This table gives calculated outward shift of the neighbours, maximum shift of a host atom and defect formation energy for 10 point defects in crystals that contain silicon. The method is PET-OMAD-S, and the program is UPET 0.3.1.

| crystal | crystal structure | defect | mean outward shift of neighbours (Å) | max. shift of a host atom (Å) | defect formation energy (eV) |
|---|---|---|---|---|---|
| TiPd2WSi4 | P4/mmm | Pd-on-W antisite, cell of 32 atoms | 0.00 | 0.0 | -0.02 |
| Ni2SiGe | Pmm2 | Si vacancy, cell of 31 atoms | -0.03 | 0.1 | 2.16 |
| TaNbMoSi6 | P2 | Si vacancy (next to 1 Mo, 1 Nb, 9 Si and 3 Ta), cell of 35 atoms | -0.03 | 0.1 | 1.95 |
| NbW2Si6 | C222 | Si-on-W antisite, cell of 36 atoms | 0.01 | 0.2 | 3.71 |
| Cu2HgSiTe4 | I-42m | Hg vacancy, cell of 31 atoms | -0.28 | 0.3 | 0.72 |
| Li15Si4 | I-43d | Li vacancy (13-fold site), cell of 37 atoms | -0.05 | 0.4 | 1.16 |
| Si2GeSn | Pmm2 | Si vacancy (next to 4 Ge), cell of 23 atoms | -0.28 | 0.5 | 2.43 |
| Si5Ge6C | P3m1 | Ge vacancy (site 2 of 6), cell of 35 atoms | -0.45 | 0.5 | 1.98 |
| SiGe2Sn | P3m1 | Ge vacancy (next to 3 Ge and 1 Sn), cell of 35 atoms | -0.38 | 0.8 | 2.21 |
| Si4Ge | R3m | Si vacancy (site 4 of 8), cell of 39 atoms | -0.48 | 1.1 | 3.02 |

As a rule, though not without exceptions, a larger maximum shift of a host atom goes with a smaller outward shift of the neighbours in this table. The tendency does not hold for the Si-on-W antisite in NbW2Si6 and the Si vacancy in Ni2SiGe. The maximum shift of a host atom of the Si-on-W antisite in NbW2Si6 is larger (0.2 Å against 0.1 Å), but its outward shift of the neighbours is larger (0.01 Å against -0.03 Å). The largest outward shift of the neighbours belongs to the Si-on-W antisite in NbW2Si6 (0.01 Å), the smallest outward shift of the neighbours to the Si vacancy in Si4Ge (-0.48 Å).

All defects are taken as neutral. Their energies are given for atoms exchanged with the pure elements.